## A look at the maximum zone-centre phonon frequency without LO shift, mean nearest-neighbour distance and elastic constant C12 of crystals of space group P4/mmm that contain rhodium

What follows is a table of maximum zone-centre phonon frequency without LO shift, mean nearest-neighbour distance and elastic constant C12 for 14 crystals of space group P4/mmm that contain rhodium, all of it calculated with PET-OMat-S in UPET.

\begin{tabular}{lrrr}
\hline
crystal & max. phonon at Γ, no LO shift (cm⁻¹) & mean nearest-neighbour distance (Å) & C12 (GPa) \\
\hline
In2CuRh & 159.8 & 2.81 & 104.9 \\
RhW & 173.7 & 2.76 & 99.0 \\
TaRhRu2 & 204.9 & 2.75 & 205.3 \\
Co2RhRu & 211.9 & 2.58 & 90.4 \\
NbCo2Rh & 234.4 & 2.64 & 180.6 \\
Ga2RhRu & 244.2 & 2.62 & 136.8 \\
Al4Ni2AgRh & 327.6 & 2.58 & 68.5 \\
Al5RhWMo & 352.7 & 2.71 & 153.8 \\
Al5RhW2 & 357.3 & 2.70 & 157.1 \\
Al3Ni2Rh & 359.1 & 2.52 & 124.9 \\
Al6NiPtRh4 & 383.6 & 2.59 & 120.2 \\
Al4CuRh5 & 384.4 & 2.56 & 136.6 \\
Al6PtRh4Ir & 405.8 & 2.60 & 121.5 \\
Al4CoNiRh2 & 416.2 & 2.54 & 171.7 \\
\hline
\end{tabular}

There is no obvious pattern connecting the maximum zone-centre phonon frequency without LO shift with the elastic constant C12 in this set. Of all the crystals in the table, TaRhRu2 has the highest elastic constant C12, 205.3 GPa. The lowest elastic constant C12, 68.5 GPa, belongs to Al4Ni2AgRh.